This table contains calculated values of the bulk modulus, elastic constant C33 and elastic constant C11 for 10 crystals of space group P4/mmm. The calculations were made with SevenNet-l3i5 in SevenNet 0.13.0.

\begin{tabular}{lrrr}
\hline
crystal & bulk modulus (GPa) & C33 (GPa) & C11 (GPa) \\
\hline
BaCa4Si3 & 37.73 & 56.8 & 62 \\
GaInSe2 & 46.83 & 87.6 & 73 \\
LiInO & 85.01 & 295.2 & 174 \\
ZnCdSn2O4 & 129.59 & 193.7 & 171 \\
FePd6Pt & 140.93 & 173.2 & 187 \\
Sr2ScNbO6 & 145.65 & 267.5 & 303 \\
LaVSO2 & 154.11 & 239.6 & 231 \\
ScInN2 & 176.68 & 275.6 & 324 \\
KLaTa2O6 & 183.05 & 386.8 & 339 \\
HfWCN & 273.20 & 693.3 & 380 \\
\hline
\end{tabular}

The highest bulk modulus in the table is found for HfWCN (273.20 GPa), the lowest for BaCa4Si3 (37.73 GPa). Where the bulk modulus is higher, the elastic constant C11 is usually higher too. This does not hold for ZnCdSn2O4 and LiInO. The bulk modulus of ZnCdSn2O4 is higher, 129.59 GPa against 85.01 GPa, while its elastic constant C11 is lower, 171 GPa against 174 GPa.